### Computed effective hole mass and effective electron mass for a set of crystals of four elements

The following table gathers calculated values of the effective hole mass and effective electron mass for 6 crystals of four elements. All of them come from PBEsol calculations carried out in CP2K. These calculations start from structures previously relaxed with rev-vdW-DF2.

```
crystal     structure  hole mass (mₑ)  electron mass (mₑ)
ScSnBiTe4         R3m           0.322                0.71
Ge3SnSe2S2         Pm           0.372                0.21
NbReW2S8         Pmm2           0.722                0.67
VReW2S8          Imm2           0.795                0.71
CdGeSn2O4          Cm           1.564                0.82
WMo3Te5S3          Pm           1.883                0.67
```

In this table, the effective electron mass and the effective hole mass show no clear relation to each other.